Computed lattice thermal conductivity at 300 K, maximum zone-centre phonon frequency without LO shift and longitudinal speed of sound of crystals that contain antimony

Using UPET with PET-MAD-S 1.6, we calculated the lattice thermal conductivity at 300 K, maximum zone-centre phonon frequency without LO shift and longitudinal speed of sound of 9 crystals that contain antimony. Here are the numbers.

| crystal | structure | lattice thermal conductivity at 300 K (W/(m K)) | max. phonon at Γ, no LO shift (cm⁻¹) | longitudinal speed of sound (km/s) |
|---|---|---|---|---|
| Cu2AgSbSe4 | I-42m | 1 | 208.2 | 3.708 |
| GaIn2SbAs2 | I-4m2 | 10 | 236.3 | 4.002 |
| In5Sb2As3 | Imm2 | 10 | 216.4 | 3.773 |
| In5Sb3P2 | R3m | 10 | 310.9 | 3.841 |
| GaIn3Sb4 | Pmm2 | 11 | 201.3 | 3.629 |
| Al2GaIn2Sb5 | R3m | 14 | 316.8 | 3.914 |
| AlGa2InSb4 | P3m1 | 14 | 315.6 | 3.968 |
| Al5Sb2As3 | Imm2 | 31 | 355.6 | 5.180 |
| Al2SbAs | Pmn2_1 | 33 | 361.6 | 5.067 |

As a rule of thumb for this table, the higher the maximum zone-centre phonon frequency without LO shift, the higher the longitudinal speed of sound, although the trend is not strict. One exception is Al2GaIn2Sb5 compared with GaIn2SbAs2: Al2GaIn2Sb5 has the higher maximum zone-centre phonon frequency without LO shift of the two (316.8 cm⁻¹ against 236.3 cm⁻¹), yet its longitudinal speed of sound is lower (3.914 km/s against 4.002 km/s). Calculations of this kind do not show whether all of these crystals can be made, and some of them exist only on paper.